# Table: density and volume per atom, crystals that contain palladium

Calculated density and volume per atom for 7 crystals that contain palladium (LDA, the unnamed code). The column of mean atomic mass was worked out from the formulae, not calculated. Measured volumes are usually a little larger than those from LDA, so its densities run slightly high.

| crystal | structure | mean atomic mass (u) | density (g/cm³) | volume per atom (Å³) |
|---|---|---|---|---|
| ScPd | CsCl type | 76 | 7.46 | 16.9 |
| CaPd3O4 | Pm-3n | 53 | 7.74 | 11.4 |
| Cd3Pd | Cu3Au type | 111 | 10.65 | 17.3 |
| ScPd3 | Cu3Au type | 91 | 10.18 | 14.9 |
| HfPd | CsCl type | 142 | 13.70 | 17.3 |
| CdPd | P4/mmm | 109 | 11.41 | 15.9 |
| Cd3Pd | I4/mmm | 111 | 10.63 | 17.3 |

Most crystals with a larger volume per atom have a higher mean atomic mass too, but the trend is not strict. Against the trend, ScPd has a mean atomic mass of 76 u, lower than the 91 u of ScPd3, even though its volume per atom of 16.9 Å³ is larger than the 14.9 Å³ of ScPd3.